Minimum optical phonon frequency, formation energy and maximum zone-centre phonon frequency without LO shift for a set of crystals of three elements: calculated values

For 14 crystals of three elements, the minimum optical phonon frequency, formation energy and maximum zone-centre phonon frequency without LO shift were calculated with PBEsol using GPAW. The results are collected in the following table. The mean atomic mass listed in the table is not a result of the calculations but follows directly from the chemical formula.

| crystal | structure | mean atomic mass (u) | min. optical phonon at Γ (cm⁻¹) | formation energy (eV/atom) | max. phonon at Γ, no LO shift (cm⁻¹) |
|---|---|---|---|---|---|
| TaAlGa2 | I-4m2 | 86.8 | 102 | −0.285 | 299.90 |
| Cu2AgSb | F-43m | 89.2 | 63 | 0.227 | 130.34 |
| NaTaO3 | P4/mbm | 50.4 | 44 | −2.676 | 905.95 |
| GaIn2Sb3 | I-4m2 | 110.8 | 38 | −0.082 | 204.26 |
| SnPb3S4 | Cmmm | 108.6 | −38 | −0.529 | 240.71 |
| TaAlRu2 | P4/mmm | 102.5 | 139 | −0.638 | 364.74 |
| HgPbSe2 | P4/mmm | 141.4 | 25 | −0.303 | 125.12 |
| Ba2CaF6 | P-3m1 | 47.6 | 61 | −3.846 | 376.25 |
| AlGaSe3 | Cm | 66.7 | 48 | −0.624 | 394.50 |
| CuHg2Bi | Heusler | 168.4 | −43 | 0.327 | 80.75 |
| TiCoAs | half-Heusler | 60.6 | 260 | −0.899 | 295.47 |
| Pb4SeS3 | Pm-3m | 125.5 | 33 | −0.530 | 111.12 |
| BaCd2P2 | P-3m1 | 84.8 | 67 | −0.612 | 258.09 |
| MgHgSe2 | R3m | 95.7 | 32 | −0.713 | 270.09 |

Across the table, the maximum zone-centre phonon frequency without LO shift tends to decrease as the mean atomic mass increases, though not in every case. One departure from the trend concerns TaAlRu2 and BaCd2P2. With a mean atomic mass of 102.5 u, TaAlRu2 lies above BaCd2P2 at 84.8 u, but its maximum zone-centre phonon frequency without LO shift, 364.74 cm⁻¹, is higher than that of BaCd2P2, 258.09 cm⁻¹. At the two ends of the range in maximum zone-centre phonon frequency without LO shift are CuHg2Bi, with 80.75 cm⁻¹, and NaTaO3, with 905.95 cm⁻¹. The 3 crystals that contain tantalum have a mean maximum zone-centre phonon frequency without LO shift of 523.53 cm⁻¹, compared with 226.06 cm⁻¹ for the remaining ones.

The phonon frequencies are tabulated with imaginary values written as negative numbers, so any negative entry signals that the structure is not stable in this form.